This table gives formation energy and volume per atom for 8 crystals of space group P4/mmm. Calculations done in SevenNet 0.13.0 at the SevenNet-0 level.

| crystal | formation energy (eV/atom) | volume per atom (Å³) |
|---|---|---|
| SrHfTi2O6 | −2.766 | 11.831 |
| CsLaSi2O6 | −2.327 | 10.915 |
| Al2CuIr | −0.644 | 13.729 |
| Pb2TeSe | −0.484 | 32.919 |
| Ti6PdPt | −0.469 | 16.261 |
| Mn6PdRuN2 | −0.221 | 11.265 |
| AlNi6Cu | −0.212 | 11.092 |
| Nb6PdPt | −0.199 | 17.531 |

For volume per atom, Pb2TeSe is at the top with 32.919 Å³ and CsLaSi2O6 at the bottom with 10.915 Å³. Volume per atom shows no clear dependence on formation energy in these rows.